**Values of change in volume per atom and distance to the site's neighbours calculated for point defects in crystals that contain hafnium**

The table lists the calculated change in volume per atom and distance to the site's neighbours of 10 point defects in crystals that contain hafnium. All values were obtained with PET-MAD-S 1.6 in UPET.

```
crystal	crystal structure	defect	change in volume (%)	mean distance to neighbours (Å)
HfCrFe2	P4/mmm	25% Zr	0.338	2.81
Hf4Co7Ge6	Im-3m	25% Zr	0.447	2.79
HfTiSi2Ge2	F222	25% W	-2.523	2.72
ZrHf3N4	Imm2	16.7% Pb	5.464	2.49
HfTiNbN3	Imm2	As-doped, cell of 30 atoms	4.531	2.46
Hf6CN5	P2/m	16.7% Sb	4.157	2.40
ZrHf6C7	R-3m	5.56% Sc	0.088	2.35
Zr3Hf2TaN6	P3m1	25% Nb	-0.674	2.24
HfSiC2	Cmc2_1	Ga-doped, +1.5% biaxial strain in the (10-10) plane, cell of 32 atoms	0.517	2.10
HfNbO4	P-4m2	Ta-doped, cell of 24 atoms	-0.427	1.92
```

Within this set, the distances to the site's neighbours and changes in volume per atom show no evident correlation.